### Calculated density and volume per atom of crystals that contain gold

We calculated the density and volume per atom of 14 crystals that contain gold with OFR2, using VASP, and collected the results in this table.

| crystal | density (g/cm³) | volume per atom (Å³) |
|---|---|---|
| CdAu2SnTe4 (I-42m) | 7.259 | 32.5 |
| CdAu2SiTe4 (I-42m) | 7.175 | 30.2 |
| BaIn2AuGe (I4mm) | 8.366 | 25.3 |
| In3Au (Fm-3m) | 9.734 | 23.1 |
| BaAuSi2Ge (I4mm) | 7.317 | 21.0 |
| InAuPd (half-Heusler) | 11.359 | 20.4 |
| InAu (CsCl type) | 12.775 | 20.3 |
| NiAuSn2 (P-3m1) | 10.646 | 19.2 |
| AuPd2 (fluorite) | 12.165 | 18.6 |
| InAu3 (Fm-3m) | 16.152 | 18.1 |
| Au5Sn (R32) | 16.951 | 18.0 |
| InAuPd2 (P4/mmm) | 13.345 | 16.3 |
| Au3Pt2 (R-3m) | 20.054 | 16.2 |
| Ti3Au (Pm-3n) | 8.747 | 16.2 |

On the whole, a larger volume per atom goes along with a lower density in this table. InAu doesn't follow this tendency: its volume per atom is larger than that of Ti3Au (20.3 Å³ against 16.2 Å³), yet its density is higher (12.775 g/cm³ against 8.747 g/cm³). The mean atomic mass explains why InAu is denser than Ti3Au despite its larger volume per atom: 155.9 u for InAu against 85.1 u for Ti3Au. With density equal to mean atomic mass over volume per atom, the higher mass wins out over the extra volume.